Mean nearest-neighbour distance and electron affinity of films with (001) faces

The following table summarizes the mean nearest-neighbour distance and electron affinity of 11 films with (001) faces, as calculated with VASP at the PBEsol level.

| crystal | crystal structure | film | mean nearest-neighbour distance (Å) | electron affinity (eV) |
|---|---|---|---|---|
| Zn2Te3O8(001) | C2/c | 17.3 Å | 1.92 | 2.6 |
| LiScTe4(001) | P2_1/c | 10.4 Å | 2.79 | 4.5 |
| ZnSi2SnO6(001) | C2/c | 7.7 Å | 1.70 | 3.5 |
| Ti3Ta2O10(001) | – | 7 Å, Ta at the surface | 1.90 | 3.5 |
| YInN2(001) | I4_1/amd | 11.6 Å | 2.29 | 3.8 |
| YN(001) | rock salt | 9.7 Å | 2.33 | 3.1 |
| ScAlO3(001) | Pnma | 7.4 Å | 1.91 | 2.8 |
| AgCl(001) | – | 8 Å, Ag at the surface | 2.69 | 4.4 |
| GaN(001) | – | 8 Å, Ga at the surface | 2.09 | 4.4 |
| RuSe2(001) | Pa-3 | 8.9 Å | 2.39 | 4.4 |
| SnS2(001) | Fd-3m | 7.8 Å | 2.51 | 5.0 |

The smallest mean nearest-neighbour distance is obtained for ZnSi2SnO6(001), with 1.70 Å, and the largest for LiScTe4(001), with 2.79 Å. A tendency for the electron affinity to be larger in crystals whose mean nearest-neighbour distance is larger can be seen in the table. This tendency does not hold for Zn2Te3O8(001) and ZnSi2SnO6(001). Although Zn2Te3O8(001) has the larger mean nearest-neighbour distance of the two (1.92 Å against 1.70 Å), its electron affinity, 2.6 eV, is smaller than that of ZnSi2SnO6(001), 3.5 eV.